### Calculated density, maximum zone-centre phonon frequency without LO shift and minimum optical phonon frequency of crystals that contain nitrogen

We calculated the density, maximum zone-centre phonon frequency without LO shift and minimum optical phonon frequency of 6 crystals that contain nitrogen. The method was PET-OMat-S, and the runs were done in UPET.

\begin{tabular}{lrrrr}
\hline
crystal & structure & density (g/cm³) & max. phonon at Γ, no LO shift (cm⁻¹) & min. optical phonon at Γ (cm⁻¹) \\
\hline
NbRuN2 & P-6m2 & 8.594 & 532.97 & -196.3 \\
Zr2Nb3N5 & P-6m2 & 7.616 & 607.17 & 94.4 \\
Ta5NbN6 & Imm2 & 12.934 & 672.21 & 150.4 \\
Al3In3P2N4 & Cm & 4.718 & 706.15 & 47.9 \\
TiWCN & P3 & 9.808 & 751.02 & 105.5 \\
Ga2B2AsN3 & Pmm2 & 4.619 & 979.64 & -63.7 \\
\hline
\end{tabular}

Ta5NbN6 has the highest density here, 12.934 g/cm³. Ga2B2AsN3 has the lowest, 4.619 g/cm³. Put the minimum optical phonon frequency next to the density. Where the minimum optical phonon frequency is higher, the density is mostly higher as well.

Not every pair follows this. For Al3In3P2N4, the minimum optical phonon frequency is 47.9 cm⁻¹, above the -196.3 cm⁻¹ of NbRuN2. But the density of Al3In3P2N4 is 4.718 g/cm³, which is lower than the 8.594 g/cm³ of NbRuN2. Group the crystals. The 3 that contain niobium have a mean density of 9.715 g/cm³. The remaining ones have a mean of 6.382 g/cm³. The table lists the phonon frequencies. Any negative value in it is really an imaginary frequency. Where one shows up, the structure is not stable in this form. One caveat: these calculations say nothing about whether each crystal can be made. Some are only known on paper.